### Calculated mean nearest-neighbour distance and surface energy of films with (11-20) faces

The table lists 9 films with (11-20) faces with their mean nearest-neighbour distance and surface energy. All values were calculated with PET-OMat-S in UPET.

| crystal | crystal structure | film | mean nearest-neighbour distance (Å) | surface energy (J/m²) |
|---|---|---|---|---|
| HfNbCN(11-20) | R3m | 4.8 Å | 2.14 | 2.753 |
| NiRu(11-20) | R-3m | 6.6 Å | 2.48 | 2.447 |
| Ni(11-20) | hcp | 7.5 Å | 2.38 | 2.385 |
| CoPd(11-20) | R-3m | 9.2 Å | 2.52 | 1.680 |
| TiNiSi4(11-20) | R-3m | 7.3 Å | 2.35 | 1.403 |
| Ga2InP3(11-20) | P3m1 | 7.9 Å | 2.39 | 0.622 |
| Ga4InP5(11-20) | R3m | 3.9 Å | 2.34 | 0.527 |
| Al3Ga2As5(11-20) | R3m | 4.0 Å | 2.42 | 0.527 |
| Li2S(11-20) | P6_3/mmc | 7.8 Å | 2.31 | 0.432 |

The mean nearest-neighbour distance does not follow the surface energy in any clear way here. At the top of the range in surface energy is HfNbCN(11-20), with 2.753 J/m². At the bottom is Li2S(11-20), with 0.432 J/m².